## Maximum atomic spin moment and gap between filled and empty levels of point defects in crystals that contain oxygen

For 13 point defects in crystals that contain oxygen we calculated the maximum atomic spin moment and gap between filled and empty levels with r2SCAN+D3(BJ), running the unnamed code, and the results are summarised below. Relaxation of the structures had been done with r2SCAN ahead of these runs.

| crystal | crystal structure | defect | max. spin moment of an atom (μB) | gap between filled and empty levels (eV) |
|---|---|---|---|---|
| Mg2Al3GaO8 | R-3m | Al vacancy, cell of 27 atoms | 0.49 | 0.00 |
| SrHfO3 | Pnma | Hf vacancy, cell of 39 atoms | 0.68 | 0.00 |
| HfTi2VO8 | Pm | Hf-on-Ti antisite (site 2 of 2), cell of 24 atoms | 0.79 | 0.62 |
| LuVO4 | I4_1/amd | Lu vacancy, cell of 35 atoms | 0.36 | 0.00 |
| Li3BiO4 | P2/c | 6.25% F | 0.25 | 0.18 |
| Na2LiRh3O6 | C2/m | Rh-on-Na antisite, cell of 36 atoms | 1.37 | 1.02 |
| Y2Si2O7 | P2_1/m | Ba-doped, cell of 44 atoms | 0.34 | 0.55 |
| Li2GeO3 | Cmc2_1 | N-doped, cell of 36 atoms | 0.58 | 1.49 |
| WSnO5 | Cm | In-doped, cell of 42 atoms | 0.83 | 0.50 |
| MgZnCdO3 | P3m1 | Cd vacancy (site 1 of 2), cell of 35 atoms | 0.52 | 0.00 |
| KBe2BO3F2 | R32 | P-doped, cell of 36 atoms | 0.21 | 1.51 |
| CO2 | P3_121 | Al-doped, cell of 54 atoms | 0.09 | 0.00 |
| La2Si2O7 | P2_1/m | N-doped, cell of 44 atoms | 0.53 | 1.43 |

The Cd vacancy in MgZnCdO3 and N-doped La2Si2O7 have nearly the same maximum atomic spin moment (0.52 μB and 0.53 μB) but clearly different gaps between filled and empty levels (0.00 eV and 1.43 eV). We see no obvious link between maximum atomic spin moment and gap between filled and empty levels in this set.